## Ionisation energy and band gap of films with (001) faces

Here you will find calculated values of the ionisation energy and band gap for 12 films with (001) faces. The calculations were done with PBEsol in Quantum ESPRESSO 7.5.

\begin{tabular}{lrrrr}
\hline
crystal & crystal structure & film & ionisation energy (eV) & band gap (eV) \\
\hline
Sc3Al2N5(001) & Immm & 7.6 Å & 3.2 & 0.281 \\
LiInO2(001) & I4\_1/amd & 7.0 Å & 5.4 & 0.956 \\
K2MnF4(001) & I4/mmm & 19.7 Å & 2.0 & 0.976 \\
Cu2S(001) & P4\_32\_12 & 5.2 Å & 4.7 & 1.100 \\
Mg2ZnO3(001) & Immm & 9.0 Å & 4.4 & 1.380 \\
Si(001) & diamond & 8.2 Å, H-capped & 5.1 & 1.381 \\
Ta2ZnO6(001) & P4\_2/mnm & 18.3 Å & 7.1 & 2.395 \\
ZrTiO4(001) & C2/m & 14.5 Å & 6.9 & 2.912 \\
BiPO4(001) & Cmcm & 3.6 Å & 7.1 & 3.068 \\
LiScO2(001) & P4\_12\_12 & 9.9 Å & 5.1 & 3.456 \\
YNbO4(001) & P2/c & 10.5 Å & 7.2 & 3.496 \\
RbBr(001) & – & 10 Å, Rb at the surface & 5.9 & 4.270 \\
\hline
\end{tabular}

The largest band gap in the table belongs to RbBr(001), at 4.270 eV. The smallest belongs to Sc3Al2N5(001), at 0.281 eV. There is a tendency, with some exceptions, for the ionisation energy to be higher in crystals where the band gap is larger. Mg2ZnO3(001) and LiInO2(001) go against this tendency. The band gap of Mg2ZnO3(001) (1.380 eV) is larger than that of LiInO2(001) (0.956 eV), yet its ionisation energy (4.4 eV) is lower than the ionisation energy of LiInO2(001) (5.4 eV). The band gap hardly separates LiScO2(001) (3.456 eV) from YNbO4(001) (3.496 eV), whereas the ionisation energy does: 5.1 eV for LiScO2(001) and 7.2 eV for YNbO4(001).